### Computed elastic constant C44 and Young's modulus of crystals that contain niobium

For 8 crystals that contain niobium I ran PBEsol calculations in VASP. The table gives the resulting elastic constant C44 and Young's modulus.

| crystal | structure | C44 (GPa) | Young's modulus (GPa) |
|---|---|---|---|
| TiNb2N3 | I4/mmm | 113 | 437 |
| NbCrC | P3m1 | 89 | 322 |
| Nb3W5 | Im-3m | 101 | 299 |
| Nb3Pt | Pm-3n | 66 | 237 |
| NbMnO4 | I-4m2 | 38 | 139 |
| Nb2Si | CdI2 type | 77 | 119 |
| TaNbGe | P3m1 | 78 | 107 |
| YNbPd | I4mm | 49 | 95 |

TiNb2N3 has the highest Young's modulus in the table, 437 GPa. YNbPd has the lowest, 95 GPa. The Young's modulus and the elastic constant C44 tend to rise together in this table. Compare Nb3Pt and TaNbGe. The Young's modulus of Nb3Pt is higher (237 GPa against 107 GPa), but its elastic constant C44, 66 GPa, is lower than that of TaNbGe, 78 GPa.